## Results for oxygen vacancies in crystals that contain oxygen: maximum gap near the Fermi level and defect formation energy

The table below lists the maximum gap near the Fermi level and defect formation energy of 9 oxygen vacancies in crystals that contain oxygen. All values were calculated with PBEsol in SIESTA 5.4.2.

```
crystal    crystal structure                                                              defect  max. gap near the Fermi level (eV)  defect formation energy (eV)
HfSnO4                    Cm                           O vacancy (site 2 of 8), cell of 35 atoms                               2.238                           6.5
HfO2                P4_2/nmc  O vacancy, −3% biaxial strain in the (001) plane, cell of 23 atoms                               2.588                           6.2
Zr2SiGeO8                I-4                          O vacancy (next to 1 Si), cell of 23 atoms                               1.966                           5.9
WMoPb2O8                 I-4                           O vacancy (next to 1 W), cell of 23 atoms                               1.550                           5.3
MgZn3O4                 Amm2                 O vacancy (next to 1 Mg and 3 Zn), cell of 31 atoms                               1.565                           4.5
MgZn2O3                 P3m1                           O vacancy (site 4 of 6), cell of 35 atoms                               1.560                           4.4
AlAuO2              P6_3/mmc                                         O vacancy, cell of 31 atoms                               1.212                           4.1
WO3                   P4/nmm                           O vacancy (next to 1 W), cell of 31 atoms                               0.619                           3.8
NaAs3H2O9                P-1                           O vacancy (site 4 of 9), cell of 29 atoms                               1.950                           2.2
```

As a rule, a higher defect formation energy goes with a larger maximum gap near the Fermi level, though the rule need not hold for every pair. One exception is the O vacancy in WMoPb2O8. Its defect formation energy of 5.3 eV exceeds the 2.2 eV of the O vacancy in NaAs3H2O9, but its maximum gap near the Fermi level (1.550 eV) is smaller than that of the O vacancy in NaAs3H2O9 (1.950 eV). At 2.588 eV, the maximum gap near the Fermi level of the O vacancy in HfO2 is the largest in the table. At the other end stands the O vacancy in WO3, with 0.619 eV. The defects are neutral. Their energies refer to atoms exchanged with the pure elements.